The mean nearest-neighbour distance and in-plane Young's modulus in this table came from r2SCAN+SOC calculations run in the unnamed plane-wave code, one for each of the 6 sheets that contain gallium.

```json
[
  {"crystal": "GaInTe2", "mean nearest-neighbour distance (Å)": 2.69, "in-plane Young's modulus (N/m)": 52},
  {"crystal": "GaTe", "mean nearest-neighbour distance (Å)": 2.55, "in-plane Young's modulus (N/m)": 63},
  {"crystal": "GaInSe2", "mean nearest-neighbour distance (Å)": 2.56, "in-plane Young's modulus (N/m)": 62},
  {"crystal": "GaSe", "mean nearest-neighbour distance (Å)": 2.45, "in-plane Young's modulus (N/m)": 77},
  {"crystal": "GaS", "mean nearest-neighbour distance (Å)": 2.34, "in-plane Young's modulus (N/m)": 89},
  {"crystal": "GaInS2", "mean nearest-neighbour distance (Å)": 2.43, "in-plane Young's modulus (N/m)": 71}
]
```

Looking down the in-plane Young's modulus column, GaS came out on top with 89 N/m, while GaInTe2 was at the other end with 52 N/m. There was a rough trend the other way round: a larger mean nearest-neighbour distance tended to come with a lower in-plane Young's modulus. Take GaSe and GaInS2. GaSe had a larger mean nearest-neighbour distance (2.45 Å vs. 2.43 Å) but a higher in-plane Young's modulus (77 N/m vs. 71 N/m), which went against the trend. We grouped together the 3 crystals that contain indium. Their in-plane Young's modulus averaged 62 N/m, while the other crystals averaged 76 N/m.